A table of distance to the site's neighbours and change in volume per atom for point defects in crystals that contain phosphorus

In this example we consider 7 point defects in crystals that contain phosphorus. For each of them the distance to the site's neighbours and change in volume per atom were calculated at the MACE-MPA-0 level using MACE, and the results are collected in the following table.

| crystal | crystal structure | defect | mean distance to neighbours (Å) | change in volume (%) |
|---|---|---|---|---|
| TaNbP2 | Pmm2 | 25% Hf | 2.58 | 1.65 |
| AlGa3In2P6 | Cm | 16.7% Cd | 2.55 | -0.11 |
| Ga3InP4 | R3m | 6.25% S | 2.50 | 0.24 |
| SrCuP | P6_3/mmc | Te-doped, cell of 24 atoms | 2.63 | 3.51 |
| Al4As3P | Pmm2 | 12.5% Pb | 2.71 | 3.51 |
| Al3As2P | P3m1 | Fe-doped, cell of 24 atoms | 2.37 | -0.80 |
| Na4TiP2O9 | Cmme | Cd-doped, cell of 32 atoms | 2.34 | -0.49 |

In most cases, a crystal whose distance to the site's neighbours is larger also has a change in volume per atom that is larger. The trend does not hold for AlGa3In2P6 with 16.7% Cd and Ga3InP4 with 6.25% S. Although the distance to the site's neighbours of AlGa3In2P6 with 16.7% Cd is larger (2.55 Å compared with 2.50 Å), its change in volume per atom of -0.11 % is smaller than the 0.24 % of Ga3InP4 with 6.25% S.